# Calculated degree of spin polarisation near the Fermi level, net spin moment per atom and formation energy for crystals that contain iron

For 9 crystals that contain iron, the degree of spin polarisation near the Fermi level, net spin moment per atom and formation energy were calculated with PBE+D3(BJ) in GPAW, and the results are collected below.

| crystal | degree of spin polarisation (%) | net moment per atom (μB) | formation energy (eV/atom) |
|---|---|---|---|
| Fe4Te3Se (Amm2) | 23.51 | 0.96 | -0.1048 |
| NbFeS4 (P3m1) | 38.71 | 0.30 | -0.8021 |
| Fe4Te3S (Amm2) | 12.41 | 0.91 | -0.1501 |
| VFeTe2S2 (Cm) | 3.09 | 0.14 | -0.4687 |
| NbFeTe3 (P2_1/m) | 7.77 | 0.36 | -0.2976 |
| TaFeS4 (P3m1) | 44.80 | 0.31 | -0.8076 |
| FeRuTeC (Pmn2_1) | 31.34 | 0.36 | 0.2589 |
| MnFeTeSe (Pmm2) | 24.02 | 0.92 | -0.1823 |
| FeSbS4 (P3m1) | 53.50 | 0.30 | -0.2644 |

Of the crystals in the table, Fe4Te3Se has the largest net spin moment per atom, at 0.96 μB, while VFeTe2S2 has the smallest, at 0.14 μB. The formation energy and the net spin moment per atom largely go together: a higher formation energy usually comes with a larger net spin moment per atom. FeRuTeC and MnFeTeSe provide a counterexample. The formation energy of FeRuTeC is higher (0.2589 eV/atom against -0.1823 eV/atom), but the net spin moment per atom of FeRuTeC is smaller (0.36 μB against 0.92 μB). A mean net spin moment per atom of 0.61 μB belongs to the 6 crystals that contain tellurium, and one of 0.30 μB to all the others.